We calculated the density, net spin moment per atom and formation energy of 6 crystals that contain aluminium with PBEsol, using VASP. The results are given in the table. Unlike the other columns, the mean atomic mass comes from the formula, not from the calculations.

```
crystal,structure,density (g/cm³),net moment per atom (μB),mean atomic mass (u),formation energy (eV/atom)
Al3FePt4,P3m1,13.3,0.311,114.64,-0.53
Al2Ni5Pt,I4/mmm,9.7,0.165,67.81,-0.50
Y2TiAlO6,P4/mmm,5.4,0.047,34.87,-3.19
AlFeAs2Se6,R3m,4.7,0.287,70.65,-0.08
VAl3O6,R-3,4.3,0.200,22.79,-2.92
MnAl2,fluorite,3.6,0.904,36.30,0.14
```

In general, a larger net spin moment per atom goes with a higher formation energy, with some exceptions. Compare Al3FePt4 and Al2Ni5Pt. The net spin moment per atom is 0.311 μB for Al3FePt4 and 0.165 μB for Al2Ni5Pt. The formation energy of Al3FePt4, -0.53 eV/atom, is nevertheless lower than that of Al2Ni5Pt, -0.50 eV/atom. MnAl2 has the highest formation energy, at 0.14 eV/atom, and Y2TiAlO6 the lowest, at -3.19 eV/atom.